The 11 crystals that contain indium in the table below were treated with PBE in SIESTA 5.4.2, and their calculated densities of states near the Fermi level are listed. Prior to these calculations, all structures were relaxed with PBEsol. Unlike the other columns, the mean atomic mass is obtained from the formula rather than from the calculations.

| crystal | structure | DOS within 0.2 eV of the Fermi level (states/eV per atom) | mean atomic mass (u) |
|---|---|---|---|
| InCoCu | P6_3/mmc | 0.675 | 79.1 |
| Ti3InN4 | Pm-3m | 0.463 | 39.3 |
| In4CuAg | I422 | 0.377 | 105.1 |
| Al3InCu2 | Fmm2 | 0.346 | 53.8 |
| In2Cu2SnSb | P-4m2 | 0.319 | 99.5 |
| Li4InAgSn2 | R-3m | 0.316 | 61.0 |
| InCuAuPd | P3m1 | 0.313 | 120.4 |
| In3NiPd | P3m1 | 0.304 | 101.9 |
| Li3GaIn | R3m | 0.198 | 41.1 |
| In3AsPN | P3m1 | 0.117 | 77.4 |
| In2BAs3 | P3m1 | 0.060 | 77.5 |

Of the crystals considered, InCoCu has the highest density of states near the Fermi level, at 0.675 states/eV per atom, whereas In2BAs3, at 0.060 states/eV per atom, has the lowest. For the crystals in the table, the mean atomic mass and the density of states near the Fermi level appear to be unrelated.